This report covers 9 crystals of space group C2/c. Their mean nearest-neighbour distance, density and band gap were obtained from PBEsol calculations carried out with VASP 6.6.1. The mean atomic mass in the table is not a result of the calculations but follows directly from the formula.

| crystal | mean nearest-neighbour distance (Å) | mean atomic mass (u) | density (g/cm³) | band gap (eV) |
|---|---|---|---|---|
| MgP2O6 | 1.575 | 20 | 2.97 | 5.7 |
| BaS2 | 2.445 | 67 | 3.95 | 1.5 |
| TiSi2O6 | 1.652 | 22 | 3.15 | 3.5 |
| Pt4B3 | 2.099 | 116 | 16.18 | 0.0 |
| TaPO5 | 1.649 | 42 | 5.36 | 3.6 |
| Na2Ni3P2Cl2 | 2.398 | 39 | 3.79 | 0.0 |
| TiO2 | 1.808 | 27 | 2.70 | 3.5 |
| La2SO6 | 1.876 | 45 | 5.57 | 4.8 |
| AgSe | 2.529 | 93 | 7.28 | 0.0 |

The mean band gap is 4.2 eV among the 5 crystals that contain oxygen and 0.4 eV among the rest. Most crystals with a larger band gap show a smaller mean nearest-neighbour distance, but this holds as a tendency rather than a rule. An example that breaks the trend is BaS2, which has a larger band gap than Pt4B3 (1.5 eV and 0.0 eV) but a mean nearest-neighbour distance that is larger (2.445 Å and 2.099 Å). A further exception is La2SO6 compared with TiSi2O6: La2SO6 has the larger band gap (4.8 eV against 3.5 eV), yet its mean nearest-neighbour distance is larger (1.876 Å against 1.652 Å).